### Maximum zone-centre phonon frequency without LO shift and minimum direct gap of crystals that contain platinum

The following table contains maximum zone-centre phonon frequency without LO shift and minimum direct gap for 9 crystals that contain platinum. The values were calculated with the unnamed plane-wave code at the PBE level.

```
crystal,"max. phonon at Γ, no LO shift (cm⁻¹)",minimum direct gap (eV)
HfPtSn (half-Heusler),165,1.9
K2PtC2 (P-3m1),1782,1.0
Cs2PtF6 (P-3m1),544,2.7
K2PtF6 (P-3m1),557,2.5
Rb2PtC2 (P-3m1),1776,1.1
Cs2PtCl6 (Fm-3m),317,2.0
Rb2PtF6 (P-3m1),550,2.6
CsKPtBr3Cl3 (R3m),302,1.7
HfPtSi (half-Heusler),250,2.1
```

The maximum zone-centre phonon frequency without LO shift and the minimum direct gap do not appear to be related in any clear way here. Along K2PtF6 2.5 eV, Rb2PtF6 2.6 eV, Cs2PtF6 2.7 eV, where only one element changes down a group of the periodic table, the minimum direct gap increases steadily.